The table lists the formation energy and Poisson's ratio of 9 crystals that contain chlorine, calculated with SevenNet-0 in SevenNet. These calculations say nothing about whether every crystal listed can be made. Some of them exist only on paper.

```
crystal,structure,formation energy (eV/atom),Poisson's ratio
Tl2Ag2AsCl,Pmn2_1,-0.2622,0.401
Cs3RbLi2In2Cl12,R3m,-1.7298,0.343
La2C2BrN4Cl,Pm,-1.2868,0.335
Na6I5Cl,C2/m,-1.4586,0.294
CsGaCl3,cubic perovskite,-1.4709,0.283
NaLiH4Cl2O2,Cmcm,-1.4015,0.278
Na3ICl2,C2/c,-1.6826,0.265
Y4Br3ClO4,I4mm,-3.0254,0.229
Y4BrCl3O4,I4mm,-3.0772,0.195
```

A higher Poisson's ratio tends to go with a higher formation energy. Cs3RbLi2In2Cl12 is an exception: its Poisson's ratio is higher than that of NaLiH4Cl2O2 (0.343 against 0.278), yet its formation energy is lower (-1.7298 eV/atom against -1.4015 eV/atom). The 3 crystals that contain oxygen have a mean Poisson's ratio of 0.234, the others one of 0.320. Of these crystals, Tl2Ag2AsCl has the highest Poisson's ratio, at 0.401, and Y4BrCl3O4 the lowest Poisson's ratio, at 0.195.